## Computed formation energy and maximum atomic spin moment of crystals that contain tungsten

We calculate the formation energy and maximum atomic spin moment of 6 crystals that contain tungsten with PBEsol in GPAW 26.7.0 and collect the values in the table below. Unlike the other columns, the mean atomic mass follows directly from the formula. We cannot tell from such calculations whether each of these crystals can be made, and some exist only on paper.

| crystal | structure | formation energy (eV/atom) | max. spin moment of an atom (μB) | mean atomic mass (u) |
|---|---|---|---|---|
| Al2FeCo4W | R-3m | −0.26 | 2.763 | 66.17 |
| TiAl3CoW | Amm2 | −0.22 | 0.402 | 61.93 |
| FeW3 | Fm-3m | 0.16 | 1.840 | 151.84 |
| CoW3 | Fm-3m | 0.24 | 1.111 | 152.61 |
| Hf2TiWO8 | Pm | −2.93 | 0.293 | 59.72 |
| Mn3W | Fm-3m | 0.07 | 2.366 | 87.16 |

CoW3 has the highest formation energy in the table, 0.24 eV/atom, and Hf2TiWO8 the lowest, −2.93 eV/atom. The table shows a tendency for the formation energy to increase with the mean atomic mass. Al2FeCo4W breaks the pattern relative to TiAl3CoW. Its mean atomic mass is higher (66.17 u against 61.93 u), and still its formation energy is lower (−0.26 eV/atom against −0.22 eV/atom).